Fermi velocity, density of states near the Fermi level, lattice parameter a and maximum atomic spin moment across crystals of space group R3m

The table below lists the Fermi velocity, density of states near the Fermi level, lattice parameter a and maximum atomic spin moment of 6 crystals of space group R3m, all calculated with rev-vdW-DF2 in VASP.

```
crystal  mean Fermi velocity (×10⁵ m/s)  DOS within 0.2 eV of the Fermi level (states/eV per atom)   a (Å)  max. spin moment of an atom (μB)
MnPtTeS                           3.976                                                       0.44  3.9748                             3.103
MnNiTe2                           4.183                                                       0.47  3.9326                             3.244
MnNiSe2                           3.428                                                       0.52  3.8104                             3.179
Mn2AsBr                           2.450                                                       0.52  3.7217                             3.187
Co2PCl                            2.403                                                       0.49  3.4218                             1.567
MnInPCl                           2.803                                                       0.64  3.2894                             2.758
```

Crystals with a larger lattice parameter a mostly have a lower density of states near the Fermi level, though not in every case. It doesn't hold for MnNiSe2 and Co2PCl. With 3.8104 Å against 3.4218 Å, MnNiSe2 has the larger lattice parameter a of the two, yet its density of states near the Fermi level (0.52 states/eV per atom) is higher than that of Co2PCl (0.49 states/eV per atom). The density of states near the Fermi level ranges from 0.44 states/eV per atom for MnPtTeS up to 0.64 states/eV per atom for MnInPCl.